### Computed volumes per atom across crystals of space group P4/mmm

Calculated volumes per atom are given for 11 crystals of space group P4/mmm, using r2SCAN as implemented in GPAW 26.7.0. Unlike the other columns, the mean atomic mass comes from the formula alone.

```
crystal    mean atomic mass (u)  volume per atom (Å³)
Tl2IBr                      154                40.768
GaInAs2                      84                21.067
Al2TeSe                      65                20.901
TaBrO2                       73                19.617
CdPt                        154                17.028
LiZnAg2                      72                15.365
PdPt                        151                15.170
Nb4TlO5F                     61                13.369
Ca2ScNbO6                    31                12.826
HfNb2N3                      68                11.031
ScGaN2                       36                10.537
```

A larger volume per atom mostly goes with a higher mean atomic mass, though not in every case. This does not hold for Al2TeSe and PdPt: Al2TeSe has the larger volume per atom (20.901 Å³ against 15.170 Å³), but its mean atomic mass is lower (65 u against 151 u). Despite similar volumes per atom, 15.365 Å³ for LiZnAg2 and 15.170 Å³ for PdPt, their mean atomic masses differ clearly: 72 u against 151 u.